**Distance to the site's neighbours and change in volume per atom across a set of hafnium-doped crystals**

Each row of the table is one of 11 hafnium-doped crystals, and the columns give the distance to the site's neighbours and change in volume per atom. These numbers were not measured but calculated, with PET-OMat-S in UPET 0.3.1.

| crystal | crystal structure | defect | mean distance to neighbours (Å) | change in volume (%) |
|---|---|---|---|---|
| ZrCu5 | F-43m | Hf-doped, cell of 24 atoms | 2.867 | −0.332 |
| Sc2Si2O7 | C2/m | Hf-doped, cell of 33 atoms | 2.097 | 0.683 |
| NiSi2 | fluorite | Hf-doped, cell of 24 atoms | 2.617 | 5.451 |
| Co | fcc | Hf-doped, cell of 27 atoms | 2.595 | 3.079 |
| NbCo2 | cubic Laves | Hf-doped, cell of 24 atoms | 2.845 | 0.846 |
| YRu3B2 | P6/mmm | Hf-doped, cell of 36 atoms | 3.128 | −0.542 |
| ThB6 | Pm-3m | Hf-doped, cell of 28 atoms | 3.078 | −0.156 |
| ScTiCo4 | F-43m | Hf-doped, cell of 24 atoms | 2.865 | 0.957 |
| Mo | bcc | Hf-doped, cell of 32 atoms | 2.791 | 0.815 |
| Pa3Sb4 | I-43d | Hf-doped, cell of 28 atoms | 3.089 | −1.141 |
| WMoN2 | P-3m1 | Hf-doped, cell of 36 atoms | 2.212 | 0.932 |

There is a tendency in the table: where the change in volume per atom is larger, the distance to the site's neighbours is usually smaller. It is a tendency, not a strict law, so some crystals may not follow it. Hf-doped ScTiCo4 does not follow this pattern. Its change in volume per atom of 0.957 % is larger than the 0.683 % of Hf-doped Sc2Si2O7, yet its distance to the site's neighbours, 2.865 Å, is larger than that of Hf-doped Sc2Si2O7 (2.097 Å). Of all the crystals in the table, Hf-doped YRu3B2 has the largest distance to the site's neighbours, at 3.128 Å, and Hf-doped Sc2Si2O7 has the smallest distance to the site's neighbours, at 2.097 Å.